### Results for the band gaps of crystals that contain oxygen

Using Quantum ESPRESSO 7.5 and rev-vdW-DF2, we determined the band gaps of 12 crystals that contain oxygen. The table summarizes these results. The mean atomic mass in the table was obtained directly from the formula and not from the calculations.

| crystal | structure | mean atomic mass (u) | band gap (eV) |
|---|---|---|---|
| SO2 | Aea2 | 21.35 | 2.53 |
| MoSnO5 | P2_1/m | 42.09 | 2.34 |
| GePbO2 | Pnma | 77.96 | 1.77 |
| CaSn2O3 | P4/nmm | 54.25 | 1.42 |
| CrMoO6 | P2_1/m | 30.49 | 1.37 |
| PtGeO2 | P4mm | 74.93 | 0.63 |
| CdSnO2 | P2_1/m | 65.78 | 0.57 |
| CaCdSnO3 | P4mm | 53.20 | 0.15 |
| CdCu2PbO4 | P4mm | 63.84 | 0.00 |
| CuSn2O3 | P4/nmm | 58.16 | 0.00 |
| Mo3Se4O5 | Amm2 | 56.98 | 0.00 |
| ZnGa2GeO6 | P-6m2 | 37.34 | 0.00 |

No clear relation between the mean atomic mass and the band gap was found in this table. Despite a similar mean atomic mass, 54.25 u for CaSn2O3 and 53.20 u for CaCdSnO3, their band gap differed markedly, at 1.42 eV and 0.15 eV. The calculations did not show that all of the crystals can be prepared. Some of them exist only on paper.